# Log entry: lattice parameter a and lattice parameter b of crystals of space group Pm that contain arsenic

Calculated values, PBE+D3 in CP2K 2026.2: lattice parameter a and lattice parameter b for 11 crystals of space group Pm that contain arsenic, one row per crystal.

```
crystal	a (Å)	b (Å)
AlIn7Sb7As	7.940	4.60
AlIn5Sb4As2	7.813	4.52
AlIn5Sb4AsN	7.631	4.35
AlInSbAs	7.559	4.35
Al3Ga3Sb4As2	7.402	4.28
Al3GaSb2As2	7.284	4.21
AlIn7AsP7	7.227	4.17
Al3GaAs2P2	6.850	3.96
Ga2In2AsP3	6.691	4.06
In4Sb2AsP	6.290	4.47
Al4Sb2AsP	5.861	4.17
```

I get the smallest lattice parameter a for Al4Sb2AsP (5.861 Å) and the largest lattice parameter a for AlIn7Sb7As (7.940 Å). I see a tendency for the lattice parameter a to be larger where the lattice parameter b is larger.

In4Sb2AsP and Al3GaSb2As2 do not fit the trend: lattice parameter b 4.47 Å against 4.21 Å, yet lattice parameter a 6.290 Å against 7.284 Å, so the lattice parameter a of In4Sb2AsP is smaller. The same kind of break shows up for Al4Sb2AsP and Al3GaAs2P2. With 4.17 Å, Al4Sb2AsP has a larger lattice parameter b than Al3GaAs2P2 with 3.96 Å, but Al4Sb2AsP ends up with the smaller lattice parameter a, 5.861 Å versus 6.850 Å. Taking only the 5 crystals that contain phosphorus, I get a mean lattice parameter a of 6.584 Å. The others give 7.605 Å.